The table below holds 8 crystals that contain oxygen. Its columns give the band gap and effective hole mass. The values come from calculations with PBE in CP2K 2026.2. Structure relaxation was done separately, with rev-vdW-DF2. Note the difference in origin: the mean atomic mass is set by the formula, while the other values are calculated.

```
crystal    structure  band gap (eV)  hole mass (mₑ)  mean atomic mass (u)
TlAgTeO3        Iba2            2.0           4.250                  81.3
MgPbO2        P4/nmm            1.8           1.028                  65.9
W3MoO8          Imm2            0.7           0.490                  64.6
WMoO4          P-6m2            0.4           0.508                  57.3
HgWSO6       P-42_1m            1.6           3.235                  56.9
GeSnO2        Pmn2_1            1.4           0.630                  55.8
ZnCdGe2O4         Cm            1.1           0.775                  48.4
CrMoO6        P2_1/m            1.3           2.001                  30.5
```

A larger band gap usually means a larger effective hole mass in this table. The link is a tendency, not an exact one. Compare MgPbO2 with HgWSO6. The band gap of MgPbO2 is larger, 1.8 eV against 1.6 eV. But the effective hole mass of MgPbO2 is smaller, 1.028 mₑ against 3.235 mₑ.

A caution applies here. The calculations say nothing about whether each crystal can be made. Some are known only on paper.